## Results for films with (010) faces: work function and density of states near the Fermi level

Using SIESTA 5.4.2 at the vdW-DF-cx level, we obtain the work function and density of states near the Fermi level of 13 films with (010) faces, listed in the table. The crystal structures stem from an earlier relaxation with PBE.

```
crystal	crystal structure	film	work function (eV)	DOS within 0.2 eV of the Fermi level (states/eV per atom)
TaW(010)	Cmmm	11.6 Å	4.4	0.79
In3Ag2Au3Pd4(010)	Imm2	18.9 Å	4.3	0.37
W3MoSi8(010)	Immm	11.8 Å	4.5	0.44
PdPtSiGe(010)	Pmc2_1	12.3 Å	4.7	0.45
CoNiPt(010)	Imm2	7.3 Å	4.8	1.44
Sc2Pt3Si2(010)	Pbam	13.1 Å	3.5	0.39
Ba3Al2Si2(010)	Immm	7.7 Å	1.9	0.59
WMoC(010)	P2_12_12	7.8 Å	3.5	0.67
NaY2ScS4(010)	C2/m	5.8 Å	2.5	0.47
LaNiC2(010)	Amm2	9.1 Å	3.1	0.47
Ru2AsP(010)	Pmc2_1	13.0 Å	4.0	0.51
VMo4(010)	Fmmm	8.9 Å	4.4	0.94
PdPtSi2(010)	Pmc2_1	12.1 Å	4.8	0.47
```

CoNiPt(010) has the highest density of states near the Fermi level in the table (1.44 states/eV per atom), and In3Ag2Au3Pd4(010) has the lowest density of states near the Fermi level (0.37 states/eV per atom). For these crystals, knowing the work function tells us little about the density of states near the Fermi level.